Each row of the table belongs to one of 8 crystals of space group I-42d and shows its minimum optical phonon frequency, maximum zone-centre phonon frequency without LO shift and volume per atom, as UPET calculates them with PET-MAD-S 1.6.

| crystal | min. optical phonon at Γ (cm⁻¹) | max. phonon at Γ, no LO shift (cm⁻¹) | volume per atom (Å³) |
|---|---|---|---|
| TiSn2N4 | 101 | 778 | 14.3 |
| SiSnP2 | 43 | 484 | 21.6 |
| CuSiP2 | 115 | 446 | 17.7 |
| GePbP2 | 38 | 371 | 24.2 |
| AlAgSe2 | 35 | 354 | 24.6 |
| NaInS2 | 85 | 335 | 26.5 |
| AlAgTe2 | 36 | 307 | 30.7 |
| Ga2GeTe | 64 | 295 | 26.4 |

When we move to crystals whose volume per atom is larger, the maximum zone-centre phonon frequency without LO shift mostly becomes lower. Compare SiSnP2 with CuSiP2: the volume per atom is 21.6 Å³ for SiSnP2 and 17.7 Å³ for CuSiP2, while the maximum zone-centre phonon frequency without LO shift is 484 cm⁻¹ and 446 cm⁻¹. So the crystal with the larger volume per atom here has the higher maximum zone-centre phonon frequency without LO shift. The volume per atom ranges from 14.3 Å³ for TiSn2N4 to 30.7 Å³ for AlAgTe2.